We ran LAK calculations in VASP 6.6.1 on 12 crystals of four elements, and the table shows the resulting densities of states near the Fermi level. These calculations start from structures that had already been relaxed with PBE. Unlike the other columns, the mean atomic mass comes straight from the formula rather than from the calculations.

```
crystal	DOS within 0.2 eV of the Fermi level (states/eV per atom)	mean atomic mass (u)
Be3TlBi2P (P-6m2)	0.35	97.2
SrCaTa2O6 (P4/mmm)	0.25	58.6
Ti2RuBiO6 (R3)	0.31	50.2
Cu3AgAu2Sn2 (Amm2)	0.24	116.2
NiPtSiGe (Pmc2_1)	0.25	88.6
Fe4Co2NiPt (C2/m)	0.84	74.4
TiNbCN (R3m)	0.34	41.7
TaVSiC (R3m)	0.87	68.0
Al2Ga2PN3 (P3m1)	0.04	33.3
Mn2NiAuSb2 (R3m)	0.19	101.5
Zr3Ti3In2C2 (P-4m2)	0.58	67.1
TiMo3CN3 (P3m1)	0.56	48.7
```

In this table the density of states near the Fermi level and the mean atomic mass show no clear relation to each other. Looking at the density of states near the Fermi level, the values span from 0.04 states/eV per atom for Al2Ga2PN3 to 0.87 states/eV per atom for TaVSiC.